### Results for crystals that contain zinc: formation energy and density

This entry gives the calculated formation energy and density for 9 crystals that contain zinc, obtained with optB88-vdW in VASP 6.6.1. The formula of each crystal fixes its mean atomic mass, so this column is not a calculated result.

```
crystal	mean atomic mass (u)	formation energy (eV/atom)	density (g/cm³)
ZnCdSi (P-6m2)	69	0.2844	5.750
ZrZn2 (cubic Laves)	74	-0.2755	7.333
ZnBeS2 (Pmc2_1)	35	-1.1061	3.361
BaSrZn2O4 (Amm2)	52	-2.3480	5.856
ZnHgSe2 (P3m1)	106	-0.3830	6.537
Zn4TeSe3 (P-43m)	78	-0.6336	5.225
Zn2N (R-3m)	48	0.2791	6.368
ZnSnB4 (Pmmm)	38	0.4950	5.728
KZn9Co2 (P6/mmm)	62	0.0189	5.791
```

In these crystals, the mean atomic mass does not follow the formation energy in any clear way.